**Gap between filled and empty levels, outward shift of the neighbours, maximum shift of a host atom and defect formation energy of point defects in crystals that contain zinc from calculation**

All values of gap between filled and empty levels, outward shift of the neighbours, maximum shift of a host atom and defect formation energy in the table refer to 9 point defects in crystals that contain zinc and were computed with VASP 6.6.1 at the PBE level.

| crystal | crystal structure | defect | gap between filled and empty levels (eV) | mean outward shift of neighbours (Å) | max. shift of a host atom (Å) | defect formation energy (eV) |
|---|---|---|---|---|---|---|
| Mg2ZnCdO4 | P4mm | Mg-on-Cd antisite, cell of 32 atoms | 0.45 | −0.12 | 0.1 | −3.852 |
| Zn3Se2S | P3m1 | Se-on-S antisite, cell of 24 atoms | 1.28 | 0.08 | 0.1 | 0.147 |
| Zn3Te2Se | P3m1 | Te-on-Se antisite, cell of 24 atoms | 0.73 | 0.12 | 0.2 | 0.387 |
| Zn3CdS4 | P-43m | Cd-on-Zn antisite, cell of 32 atoms | 1.65 | 0.16 | 0.2 | 0.404 |
| HgZnTe2 | P3m1 | Te-on-Zn antisite (site 3 of 3), cell of 36 atoms | 0.00 | 0.31 | 0.5 | 2.067 |
| Zn2Cd2Te3Se | Pmm2 | Zn vacancy, cell of 31 atoms | 0.00 | −0.13 | 0.2 | 2.479 |
| Cu2ZnSnS4 | I-4 | Sn vacancy, cell of 31 atoms | 0.00 | −0.04 | 0.2 | 3.068 |
| Zn2SeS | P-4m2 | Se vacancy, cell of 31 atoms | 1.68 | −0.14 | 0.7 | 3.304 |
| MgZn3Se2S2 | P3m1 | Se vacancy (next to 3 Mg and 1 Zn), cell of 31 atoms | 1.03 | −0.20 | 0.4 | 3.434 |

The defect formation energy and the maximum shift of a host atom tend to increase together, so that crystals whose defect formation energy is higher mostly show a larger maximum shift of a host atom. For the Sn vacancy in Cu2ZnSnS4 and the Te-on-Zn antisite in HgZnTe2 the tendency does not hold. With 3.068 eV, the defect formation energy of the Sn vacancy in Cu2ZnSnS4 is higher than the 2.067 eV of the Te-on-Zn antisite in HgZnTe2, yet its maximum shift of a host atom, 0.2 Å, is smaller than 0.5 Å. Of all entries, the Se vacancy in MgZn3Se2S2 shows the highest defect formation energy, 3.434 eV, and the Mg-on-Cd antisite in Mg2ZnCdO4 the lowest, −3.852 eV.

The defects are neutral. Their energies refer to the exchange of atoms with the pure elements.